Lattice parameter c, density and mean nearest-neighbour distance for crystals of space group Pc that contain nitrogen

I calculated the lattice parameter c, density and mean nearest-neighbour distance for 9 crystals of space group Pc that contain nitrogen with MACE-MPA-0, using MACE 0.3.16, and list the results below.

| crystal | c (Å) | density (g/cm³) | mean nearest-neighbour distance (Å) |
|---|---|---|---|
| TaNbN2 | 5.60 | 11.456 | 2.2180 |
| Li2GeSnN2O2 | 5.67 | 4.404 | 1.8821 |
| Cd2SiSnN4 | 5.70 | 6.291 | 1.9693 |
| Mg2GeSnN4 | 5.78 | 4.618 | 1.9900 |
| AlIn3N4 | 5.97 | 6.100 | 2.0370 |
| AlGa2InAs2N2 | 6.24 | 5.376 | 2.1109 |
| GaInAsN | 6.45 | 5.849 | 2.1693 |
| Ta2Nb4C3N3 | 7.79 | 9.906 | 2.2412 |
| MgZnSi2N4 | 8.17 | 3.901 | 1.8344 |

I find the largest value of density for TaNbN2, 11.456 g/cm³, and the smallest for MgZnSi2N4, 3.901 g/cm³. I see a general tendency for mean nearest-neighbour distance and density to increase together. AlGa2InAs2N2 and Cd2SiSnN4 go against this: AlGa2InAs2N2 has the larger mean nearest-neighbour distance of the two (2.1109 Å against 1.9693 Å), yet its density is lower (5.376 g/cm³ against 6.291 g/cm³).

Some of these crystals exist only on paper, and calculations of this kind do not show which of them can be made.